# Values of minimum direct gap, electron affinity, ionisation energy and surface energy across films with (11-20) faces that contain tellurium

The table below holds the minimum direct gap, electron affinity, ionisation energy and surface energy of 9 films with (11-20) faces that contain tellurium, obtained from PBEsol calculations performed in SIESTA.

| crystal | crystal structure | film | minimum direct gap (eV) | electron affinity (eV) | ionisation energy (eV) | surface energy (J/m²) |
|---|---|---|---|---|---|---|
| Mg4TeS3(11-20) | P3m1 | 8.3 Å | 2.7 | 3.0 | 5.64 | 0.486 |
| LiInTe2(11-20) | P3m1 | 4.5 Å | 2.3 | 3.5 | 5.72 | 0.254 |
| Mg2Cd3Te5(11-20) | R3m | 9.2 Å | 2.0 | 3.6 | 5.55 | 0.328 |
| HgZnTe2(11-20) | P3m1 | 6.8 Å | 1.9 | 3.4 | 5.30 | 0.279 |
| InCuTeS(11-20) | R3m | 4.2 Å | 1.2 | 3.9 | 5.06 | 0.311 |
| In2Te3(11-20) | R-3m | 4.3 Å | 1.0 | 4.3 | 5.33 | 0.249 |
| GePb4Te4Se(11-20) | R3m | 8.8 Å | 0.9 | 3.9 | 4.69 | 0.355 |
| Hg5Te3Se2(11-20) | R3m | 9.0 Å | 0.9 | 4.3 | 5.15 | 0.218 |
| PtTeSe(11-20) | P3m1 | 3.9 Å | 0.8 | 4.3 | 4.47 | 0.787 |

Among these crystals, the minimum direct gap of Mg4TeS3(11-20) is largest, at 2.7 eV. That of PtTeSe(11-20) is smallest, at 0.8 eV. A higher ionisation energy mostly goes with a larger minimum direct gap.

The trend does not hold for LiInTe2(11-20) and Mg4TeS3(11-20). Although the ionisation energy of LiInTe2(11-20) is higher (5.72 eV versus 5.64 eV), its minimum direct gap, 2.3 eV, is smaller than that of Mg4TeS3(11-20), 2.7 eV. HgZnTe2(11-20) (ionisation energy 5.30 eV, minimum direct gap 1.9 eV) and In2Te3(11-20) (ionisation energy 5.33 eV, minimum direct gap 1.0 eV) match in ionisation energy but not in minimum direct gap. The 3 crystals that contain selenium have a mean minimum direct gap of 0.9 eV, the others one of 1.9 eV.